### Poisson's ratio and lattice parameter a for crystals of the Cu3Au type

Calculated Poisson's ratio and lattice parameter a of 7 crystals of the Cu3Au type are given below. Method: optB86b-vdW. Program: VASP 6.6.1. Mean atomic mass: from the formula, not from the calculations.

| crystal | Poisson's ratio | a (Å) | mean atomic mass (u) |
|---|---|---|---|
| ScIn3 | 0.32 | 4.4920 | 97.4 |
| ScAl3 | 0.19 | 4.0906 | 31.5 |
| ScGa3 | 0.28 | 4.0829 | 63.5 |
| ScSi3 | 0.30 | 3.9625 | 32.3 |
| ScIr3 | 0.30 | 3.9253 | 155.4 |
| FePt3 | 0.34 | 3.8868 | 160.3 |
| FeNi3 | 0.29 | 3.5120 | 58.0 |

Poisson's ratio: maximum 0.34 (FePt3), minimum 0.19 (ScAl3). Mean atomic mass and Poisson's ratio tend to rise together: where mean atomic mass is higher, Poisson's ratio is mostly higher. Against the tendency: mean atomic mass 63.5 u for ScGa3 and 32.3 u for ScSi3, Poisson's ratio 0.28 and 0.30. The Poisson's ratio of ScGa3 is thus lower despite its higher mean atomic mass. Down one group, with the other element fixed, the Poisson's ratio increases step by step: ScAl3 0.19, ScGa3 0.28, ScIn3 0.32.